Calculated surface energy and density of states near the Fermi level in films that contain cadmium

Each row holds one of 18 films that contain cadmium. The columns give surface energy and density of states near the Fermi level. The values come from calculations with PBE in VASP.

```
crystal           crystal structure    film  surface energy (J/m²)  DOS within 0.2 eV of the Fermi level (states/eV per atom)
CdNiSe2(11-20)                  R3m   4.1 Å                   0.25                                                      0.706
CdHg(11-20)                    R-3m  14.2 Å                   0.27                                                      0.379
MnCdTe2(10-10)                P-3m1   3.7 Å                   0.30                                                      0.380
Cd2SnTe3(100)                I4/mmm   6.6 Å                   0.38                                                      0.387
InCd3(10-10)                   R-3m   3.9 Å                   0.41                                                      0.589
Mg3Cd(10-10)               P6_3/mmc  10.9 Å                   0.61                                                      0.347
SrAlCdSi2(11-20)               P3m1   6.5 Å                   0.66                                                      0.416
CdRh2Pb3(110)                  Fmm2   5.0 Å                   0.67                                                      0.587
CdCu2Sn(11-20)                P-6m2   8.4 Å                   0.73                                                      0.493
Mg5Cd(010)                     C2/m  14.3 Å                   0.74                                                      0.435
Cd2Ni3Sn2(001)                 C2/m   9.8 Å                   0.78                                                      0.707
LiInCdNi(110)                 F-43m   9.0 Å                   0.82                                                      0.438
La2CdCu2(100)                  Cmmm   8.7 Å                   0.95                                                      1.039
Sc3Cd(0001)                P6_3/mmc  13.0 Å                   1.17                                                      1.749
CdCo2Si(110)                 P4/mmm   7.9 Å                   1.53                                                      1.180
Ti2Cd(110)                   I4/mmm   6.1 Å                   1.62                                                      1.843
Hf4CdPt(100)                   C2/m  17.3 Å                   2.52                                                      1.019
Hf4CdPd(100)                   C2/m   5.9 Å                   2.66                                                      2.172
```

The density of states near the Fermi level ranges from 0.347 states/eV per atom for Mg3Cd(10-10) to 2.172 states/eV per atom for Hf4CdPd(100). The table shows a tendency. As the surface energy grows, the density of states near the Fermi level mostly grows as well. Compare SrAlCdSi2(11-20) with CdNiSe2(11-20). The surface energy of SrAlCdSi2(11-20) is higher: 0.66 J/m² against 0.25 J/m². The density of states near the Fermi level of SrAlCdSi2(11-20) is lower: 0.416 states/eV per atom against 0.706 states/eV per atom.